### Computed density and volume per atom across crystals of three elements

Listed below are the density and volume per atom of 12 crystals of three elements. The numbers come from calculations with PBE as the method and VASP 6.6.1 as the code. Unlike the other columns, the mean atomic mass needs no calculation. It is fixed by the chemical formula.

```json
[
  {"crystal": "ZnGeSb2", "structure": "P-4m2", "density (g/cm³)": 5.4, "mean atomic mass (u)": 95.38, "volume per atom (Å³)": 29.58},
  {"crystal": "La4HfO", "structure": "P4/mmm", "density (g/cm³)": 7.2, "mean atomic mass (u)": 125.02, "volume per atom (Å³)": 28.86},
  {"crystal": "Al5InAs6", "structure": "P3m1", "density (g/cm³)": 4.0, "mean atomic mass (u)": 58.27, "volume per atom (Å³)": 24.47},
  {"crystal": "BeTeS4", "structure": "P4/mmm", "density (g/cm³)": 3.1, "mean atomic mass (u)": 44.14, "volume per atom (Å³)": 23.85},
  {"crystal": "Sn2Bi3O3", "structure": "P4/mmm", "density (g/cm³)": 8.4, "mean atomic mass (u)": 114.04, "volume per atom (Å³)": 22.54},
  {"crystal": "KNbMo3", "structure": "P4mm", "density (g/cm³)": 6.2, "mean atomic mass (u)": 83.97, "volume per atom (Å³)": 22.53},
  {"crystal": "TiGaSe3", "structure": "P4/mmm", "density (g/cm³)": 5.4, "mean atomic mass (u)": 70.90, "volume per atom (Å³)": 21.66},
  {"crystal": "Ta2AuP3", "structure": "P6/mmm", "density (g/cm³)": 10.9, "mean atomic mass (u)": 108.63, "volume per atom (Å³)": 16.49},
  {"crystal": "CuAu2Rh5", "structure": "P1", "density (g/cm³)": 13.6, "mean atomic mass (u)": 121.50, "volume per atom (Å³)": 14.80},
  {"crystal": "LiGeN", "structure": "Cmmm", "density (g/cm³)": 3.9, "mean atomic mass (u)": 31.19, "volume per atom (Å³)": 13.16},
  {"crystal": "Ta3BN3", "structure": "Pm-3m", "density (g/cm³)": 12.0, "mean atomic mass (u)": 85.10, "volume per atom (Å³)": 11.79},
  {"crystal": "Al3BN2", "structure": "P-3m1", "density (g/cm³)": 3.5, "mean atomic mass (u)": 19.96, "volume per atom (Å³)": 9.35}
]
```

Of all crystals in the table, CuAu2Rh5 has the highest density, at 13.6 g/cm³, and BeTeS4 the lowest, at 3.1 g/cm³. The density and the mean atomic mass move mostly in the same direction: a higher density usually goes with a higher mean atomic mass. The density of Ta3BN3 is higher than that of La4HfO, 12.0 g/cm³ compared with 7.2 g/cm³, and still its mean atomic mass is lower: 85.10 u for Ta3BN3, 125.02 u for La4HfO. Density is the mean atomic mass divided by the volume per atom. For La4HfO the heavier atoms are outweighed by the larger volume, 28.86 Å³ compared with 11.79 Å³ for Ta3BN3, so La4HfO ends up less dense.